Listed below are the density of states near the Fermi level and Fermi velocity of 18 crystals of two elements. All values were calculated at the PBE level, with Elk 10.4.9 used throughout. Prior to these calculations, the structures were relaxed with PBEsol.

| crystal | structure | DOS within 0.2 eV of the Fermi level (states/eV per atom) | mean Fermi velocity (×10⁵ m/s) |
|---|---|---|---|
| Al2Ru | P4/mmm | 0.365 | 8.2 |
| LaSe | rock salt | 0.610 | 6.7 |
| Zn2Au | antifluorite | 0.356 | 11.4 |
| NiRu | R-3m | 1.289 | 3.8 |
| ScCu2 | I4/mmm | 0.387 | 5.0 |
| ZnRe | CsCl type | 0.816 | 5.8 |
| VC | WC type | 0.730 | 2.7 |
| MoP | NiAs type | 0.428 | 6.0 |
| TiTa | R-3m | 1.488 | 4.2 |
| Mg2Cd | antifluorite | 0.488 | 9.4 |
| InC | rock salt | 0.515 | 7.8 |
| NiSe | wurtzite | 0.999 | 3.6 |
| NaGe2 | CdI2 type | 0.452 | 5.1 |
| TaC | WC type | 0.808 | 3.7 |
| AlFe | CsCl type | 1.076 | 3.2 |
| BaHg | CsCl type | 0.693 | 6.8 |
| Al3Ag | Cu3Au type | 0.341 | 13.0 |
| Cr2C | CdI2 type | 0.722 | 3.8 |

The density of states near the Fermi level and the Fermi velocity are found to change in opposite directions in most cases. A departure from this tendency is seen for TiTa and VC. Although the density of states near the Fermi level of TiTa (1.488 states/eV per atom) is higher than that of VC (0.730 states/eV per atom), its Fermi velocity is higher, at 4.2 ×10⁵ m/s against 2.7 ×10⁵ m/s. Of all entries, TiTa has the highest density of states near the Fermi level and Al3Ag the lowest, with 1.488 states/eV per atom and 0.341 states/eV per atom respectively.